Table of transverse speed of sound, density and shear modulus for crystals that contain oxygen

Each row of the table is one of 6 crystals that contain oxygen. The columns give the transverse speed of sound, density and shear modulus. All entries were obtained with SevenNet-0 in SevenNet.

| crystal | structure | transverse speed of sound (km/s) | density (g/cm³) | shear modulus (GPa) |
|---|---|---|---|---|
| Mg5CuO6 | Cm | 3.50 | 3.419 | 41.9 |
| BaSrO4 | C2/m | 1.68 | 3.998 | 11.2 |
| BaSrZr2O6 | Pmm2 | 3.68 | 5.523 | 74.8 |
| LiScBi2O7 | C2 | 2.14 | 6.240 | 28.6 |
| BaSrTiPbO6 | Pmm2 | 2.82 | 6.477 | 51.4 |
| BaHf2SnO6 | Pmm2 | 2.89 | 7.974 | 66.5 |

BaSrZr2O6 has the highest shear modulus of the table, 74.8 GPa. BaSrO4 has the lowest, 11.2 GPa. In most pairs of crystals, the one with the higher transverse speed of sound also has the higher shear modulus. An exception appears with Mg5CuO6 and BaSrTiPbO6. With 3.50 km/s, Mg5CuO6 has the higher transverse speed of sound, while BaSrTiPbO6 has 2.82 km/s. The shear modulus of Mg5CuO6, 41.9 GPa, is lower than the 51.4 GPa of BaSrTiPbO6. Whether all of these crystals can be made is not settled by calculations of this kind. Some are known only on paper.